The table below lists the density of states near the Fermi level and net spin moment per atom of 14 crystals of three elements, all calculated with PBEsol in GPAW.

| crystal | structure | DOS within 0.2 eV of the Fermi level (states/eV per atom) | net moment per atom (μB) |
|---|---|---|---|
| MnCdTe2 | P-3m1 | 0.45 | 1.2 |
| MnAl2Cu | P4/mmm | 0.45 | 0.5 |
| Zr3V2N5 | Immm | 0.56 | 0.2 |
| Fe5Co4Pt | P4/mmm | 0.75 | 2.1 |
| Ti3AlCo4 | Im-3m | 0.85 | 0.3 |
| FeOs2Sn | Heusler | 0.88 | 1.0 |
| Fe3Co3Ni2 | Pmmm | 0.98 | 1.7 |
| Zr2VC | P6_3/mmc | 0.99 | 0.3 |
| Fe2Co3Pt3 | R-3m | 1.00 | 1.5 |
| AlCo2Pt | I4/mmm | 1.08 | 0.7 |
| AlCo2Ni | Pmmm | 1.23 | 0.7 |
| Co2NiRh | Cmmm | 1.24 | 1.1 |
| MnNi5Pt2 | Cmmm | 1.37 | 0.9 |
| MnNi6Pt | Pmm2 | 1.40 | 0.9 |

The density of states near the Fermi level hardly differs between Fe3Co3Ni2 (0.98 states/eV per atom) and Zr2VC (0.99 states/eV per atom). Their net spin moments per atom, however, are quite different, 1.7 μB against 0.3 μB. Knowing the density of states near the Fermi level of a crystal in this table tells us little about its net spin moment per atom. Splitting the table in two, we find a mean density of states near the Fermi level of 1.24 states/eV per atom for the 5 crystals that contain nickel and of 0.78 states/eV per atom for the rest.